Below are the gap between filled and empty levels and defect formation energy of 12 tellurium vacancies, each obtained from a PBE+D3(BJ) calculation in VASP 6.6.1.

| crystal | crystal structure | defect | gap between filled and empty levels (eV) | defect formation energy (eV) |
|---|---|---|---|---|
| Ga2In2TeSe3 | P3m1 | Te vacancy, −3% biaxial strain in the (0001) plane, cell of 31 atoms | 0.522 | 0.43 |
| In2TeSe | Cm | Te vacancy (site 2 of 4), cell of 31 atoms | 0.502 | 1.41 |
| PbBi4Te7 | P-3m1 | Te vacancy (site 3 of 4), cell of 35 atoms | 0.383 | 1.85 |
| ScSb3Te6 | R3m | Te vacancy (site 4 of 6), cell of 29 atoms | 0.283 | 1.47 |
| BiSb3Te6 | R3m | Te vacancy (site 3 of 6), cell of 29 atoms | 0.231 | 1.87 |
| Sb2Te2S | R3m | Te vacancy (3-fold site), cell of 34 atoms | 0.198 | 1.57 |
| Ga4TeSe3 | P3m1 | Te vacancy, cell of 31 atoms | 0.153 | 1.93 |
| Bi4Te3 | R-3m | Te vacancy (3-fold site), cell of 27 atoms | 0.123 | 1.85 |
| Ga3InTe2Se2 | P3m1 | Te vacancy (site 1 of 2), cell of 31 atoms | 0.035 | 2.47 |
| Ga3InTe4 | P3m1 | Te vacancy (site 1 of 4), cell of 31 atoms | 0.000 | 1.68 |
| MoTeS | P-3m1 | Te vacancy (site 1 of 2), cell of 35 atoms | 0.000 | 2.03 |
| WMoTe2S2 | P-6m2 | Te vacancy, cell of 23 atoms | 0.000 | 2.01 |

Range of the defect formation energy: from 0.43 eV for the Te vacancy in Ga2In2TeSe3 to 2.47 eV for the Te vacancy in Ga3InTe2Se2. Where the gap between filled and empty levels is larger, the defect formation energy is usually lower. The Te vacancy in Ga4TeSe3 has a larger gap between filled and empty levels than the Te vacancy in Ga3InTe4 (0.153 eV against 0.000 eV). Its defect formation energy is nevertheless higher: 1.93 eV against 1.68 eV. The Te vacancy in PbBi4Te7 and the Te vacancy in Sb2Te2S also go against the tendency. The gap between filled and empty levels of the Te vacancy in PbBi4Te7 is larger (0.383 eV vs. 0.198 eV), but its defect formation energy (1.85 eV) is higher than that of the Te vacancy in Sb2Te2S (1.57 eV).

Neutral defects only. The reference for exchanged atoms is the pure elements.